**Values of minimum direct gap, electron affinity, ionisation energy and surface energy obtained for films with (001) faces that contain hydrogen**

This section records the minimum direct gap, electron affinity, ionisation energy and surface energy calculated for 10 films with (001) faces that contain hydrogen. All values came from PBEsol calculations carried out in GPAW.

```
crystal       crystal structure    film  minimum direct gap (eV)  electron affinity (eV)  ionisation energy (eV)  surface energy (J/m²)
RbH(001)              rock salt  11.9 Å                     2.91                     0.7                     3.5                    0.1
NaBH4(001)             P4_2/nmc  11.6 Å                     5.78                     0.9                     6.7                    0.1
NaH(001)              rock salt   9.6 Å                     4.06                     1.0                     4.1                    0.2
Rb2CaH4(001)             I4/mmm  14.6 Å                     3.02                     1.0                     4.0                    0.1
BaH2(001)                  Pnma   7.8 Å                     2.68                     1.2                     3.7                    0.5
SrH2(001)                  Pnma  14.4 Å                     3.01                     1.3                     4.2                    0.6
NaHS(001)                P2_1/m  11.6 Å                     3.18                     2.0                     5.2                    0.2
Li4PH(001)               I4_1/a  15.1 Å                     1.42                     2.2                     3.4                    0.7
AlHO2(001)                 Pa-3   7.1 Å                     4.08                     2.9                     6.9                    1.0
AlH3(001)                  Pnnm   8.6 Å                     2.23                     3.6                     5.7                    0.9
```

No crystal in the table exceeded AlHO2(001) in ionisation energy (6.9 eV), and none fell below Li4PH(001) (3.4 eV). A higher ionisation energy was usually found in the crystals whose minimum direct gap was larger. Compared with AlH3(001), Rb2CaH4(001) had a larger minimum direct gap, 3.02 eV against 2.23 eV, and yet a lower ionisation energy, 4.0 eV against 5.7 eV, contrary to the tendency.